Calculations with LDA in the unnamed code were carried out for 9 crystals that contain hafnium, and the resulting formation energy, density and mean nearest-neighbour distance are collected in the table.

```
crystal     structure  formation energy (eV/atom)  density (g/cm³)  mean nearest-neighbour distance (Å)
LaHfAlPbO6      F-43m                      −3.191              9.0                                2.066
Hf5WMo2N8          Pm                      −1.481             13.4                                2.184
BaCaHf2O6        P4mm                      −3.635              7.6                                2.132
HfIn2CdO6       P-6m2                      −2.046              7.7                                2.054
Ba3HfO5        I4/mcm                      −3.186              7.1                                2.257
HfTa2C3          Immm                      −0.821             14.4                                2.219
Hf2Zn          I4/mmm                      −0.175             12.7                                2.838
HfWS4            Pmma                      −1.157              7.3                                2.420
BaCaHf2O6        I4mm                      −3.635              7.6                                2.131
```

In terms of mean nearest-neighbour distance, Hf2Zn comes out on top with 2.838 Å, and HfIn2CdO6 at the bottom with 2.054 Å. Where a crystal has a higher formation energy than another, its mean nearest-neighbour distance is in most cases larger as well. An exception is found for HfIn2CdO6 and BaCaHf2O6 (P4mm): HfIn2CdO6 has the higher formation energy of the two (−2.046 eV/atom against −3.635 eV/atom), yet its mean nearest-neighbour distance is smaller (2.054 Å against 2.132 Å).